# Crystals of space group Cmmm: bulk modulus, shear modulus, Debye temperature and volume per atom

In this table, 12 crystals of space group Cmmm appear with their bulk modulus, shear modulus, Debye temperature and volume per atom. None of the numbers were measured. All were calculated with SevenNet-l3i5 in SevenNet 0.13.0.

| crystal | bulk modulus (GPa) | shear modulus (GPa) | elastic Debye temperature (K) | volume per atom (Å³) |
|---|---|---|---|---|
| TiSiO4 | 222.35 | 134.2 | 892.6 | 9.3 |
| Sc5InN6 | 196.74 | 122.6 | 720.4 | 11.8 |
| Zr2TiSiO8 | 222.19 | 103.5 | 692.8 | 11.3 |
| MgMn2B2 | 124.22 | 83.0 | 613.1 | 10.0 |
| ScTaO4 | 193.80 | 87.8 | 528.1 | 12.2 |
| Ta3NbC4 | 316.44 | 158.4 | 525.3 | 11.3 |
| Al6CoNi3Ru2 | 192.75 | 56.4 | 421.8 | 12.6 |
| NbBiO4 | 141.41 | 53.3 | 378.6 | 14.6 |
| Al8Ni5Cu2Ir | 156.52 | 31.8 | 312.6 | 12.6 |
| LuYMgGe2 | 72.78 | 34.1 | 270.6 | 21.9 |
| CoAg | 139.85 | 33.5 | 258.4 | 14.5 |
| AgMo3 | 195.01 | 30.0 | 230.4 | 16.3 |

Crystals with a higher Debye temperature mostly have a smaller volume per atom, though not every pair follows this. Not every pair follows this. Sc5InN6 has a higher Debye temperature than MgMn2B2, 720.4 K against 613.1 K, yet its volume per atom is larger: 11.8 Å³ against 10.0 Å³. The largest volume per atom in the table belongs to LuYMgGe2, at 21.9 Å³, and the smallest to TiSiO4, at 9.3 Å³.